### Computed band gap, electron affinity and ionisation energy across films that contain oxygen

Here you will find 6 films that contain oxygen together with their band gap, electron affinity and ionisation energy. Every value comes from a revPBE calculation run in SIESTA 5.4.2. The structures used here were relaxed beforehand with PBE.

| crystal | crystal structure | film | band gap (eV) | electron affinity (eV) | ionisation energy (eV) |
|---|---|---|---|---|---|
| TiSiO4(110) | I4_1md | 6.6 Å | 2.043 | 5.36 | 7.407 |
| HfO2(100) | P4_2/nmc | 9.0 Å | 3.270 | 1.52 | 4.792 |
| Cs2CuAgO2(010) | C2/m | 5.9 Å | 1.406 | 0.32 | 1.730 |
| LiAlO2(11-20) | R-3m | 8.5 Å | 3.669 | 2.07 | 5.741 |
| HfGeO4(001) | I4_1/a | 7.9 Å | 3.461 | 3.81 | 7.274 |
| Ga2O3(0001) | R-3c | 4.5 Å | 2.379 | 3.67 | 6.044 |

Sorting the crystals by electron affinity gives exactly the same order as sorting them by ionisation energy, with no exceptions. Of all entries, Cs2CuAgO2(010) has the smallest electron affinity and TiSiO4(110) the largest, at 0.32 eV and 5.36 eV respectively.